The table lists the change in volume per atom and distance to the site's neighbours of 9 point defects in crystals that contain gold, calculated with EAM in LAMMPS 22 Jul 2025.

| crystal | crystal structure | defect | change in volume (%) | mean distance to neighbours (Å) |
|---|---|---|---|---|
| Au4Pt | R-3m | Pb-doped, cell of 35 atoms | 2.8 | 3.01 |
| CuAu4 | R-3m | Ag-doped, cell of 35 atoms | −0.1 | 2.88 |
| Au2Pb | Imma | Ag-doped, +2.4% biaxial strain in the (110) plane, cell of 36 atoms | 0.2 | 2.87 |
| CuAu7 | Fm-3m | Pt-doped, cell of 32 atoms | 0.5 | 2.86 |
| AgAu | R-3m | Cu-doped, cell of 32 atoms | −0.7 | 2.83 |
| Au3Pt | Cu3Au type | Ni-doped, cell of 32 atoms | −0.7 | 2.83 |
| Au | fcc | 6.25% Co | −2.2 | 2.83 |
| AuPd | R-3m | 6.25% Pt, +1% biaxial strain in the (0001) plane | −0.2 | 2.80 |
| Cu3Au | Cu3Au type | Pt-doped, cell of 32 atoms | −1.4 | 2.62 |

- In general, the change in volume per atom is larger where the distance to the site's neighbours is larger.
- Ag-doped CuAu4 and Pt-doped CuAu7 are one exception to this tendency: Ag-doped CuAu4 has the larger distance to the site's neighbours (2.88 Å against 2.86 Å), yet its change in volume per atom is smaller (−0.1 % against 0.5 %).
- Among these crystals, the change in volume per atom is largest for Pb-doped Au4Pt (2.8 %) and smallest for Au with 6.25% Co (−2.2 %).